**Films that contain cadmium: minimum direct gap, electron affinity and ionisation energy**

Calculations with LDA in GPAW gave the minimum direct gap, electron affinity and ionisation energy of 13 films that contain cadmium. The table shows the results. The crystal structures had been relaxed with PBEsol before these calculations.

| crystal | crystal structure | film | minimum direct gap (eV) | electron affinity (eV) | ionisation energy (eV) |
|---|---|---|---|---|---|
| MgZnCdTe3(10-10) | P6_3mc | 3.9 Å | 2.08 | 3.465 | 5.5 |
| Cd2PI(11-20) | R3m | 4.3 Å | 2.50 | 3.574 | 5.8 |
| ZnBe2CdTe3Se(010) | Cm | 10.3 Å | 2.05 | 3.629 | 5.7 |
| CdHgTeS(11-20) | P3m1 | 4.4 Å | 1.92 | 3.790 | 5.7 |
| ZnCdTe2(11-20) | R3m | 8.9 Å | 1.56 | 3.889 | 5.5 |
| CdTe(10-10) | wurtzite | 11.9 Å | 1.11 | 4.346 | 5.5 |
| CdBiS2Cl(001) | Pnma | 18.8 Å | 0.90 | 4.383 | 5.3 |
| Cd3TeSe2(11-20) | P3m1 | 8.8 Å | 1.20 | 4.525 | 5.7 |
| CdS(110) | zinc blende | 8.3 Å | 1.52 | 4.665 | 6.2 |
| MgZnCdO3(100) | Imm2 | 6.7 Å | 1.07 | 4.863 | 5.9 |
| CdSe(110) | zinc blende | 17.2 Å | 0.84 | 5.013 | 5.9 |
| ZnCdO2(010) | Pmc2_1 | 6.0 Å | 1.06 | 5.427 | 6.5 |
| CdO(11-20) | wurtzite | 7.3 Å | 0.71 | 5.649 | 6.3 |

The ionisation energy is highest for ZnCdO2(010), at 6.5 eV. It is lowest for CdBiS2Cl(001), at 5.3 eV. In most cases, a larger electron affinity comes with a higher ionisation energy. An exception is CdBiS2Cl(001). Its electron affinity of 4.383 eV is larger than the 3.574 eV of Cd2PI(11-20). Its ionisation energy of 5.3 eV is lower than the 5.8 eV of Cd2PI(11-20). This is not the only exception. For CdTe(10-10) and ZnBe2CdTe3Se(010), the electron affinity is 4.346 eV and 3.629 eV, so CdTe(10-10) has the larger electron affinity. The ionisation energy is 5.5 eV for CdTe(10-10) and 5.7 eV for ZnBe2CdTe3Se(010), so the ionisation energy of CdTe(10-10) is lower.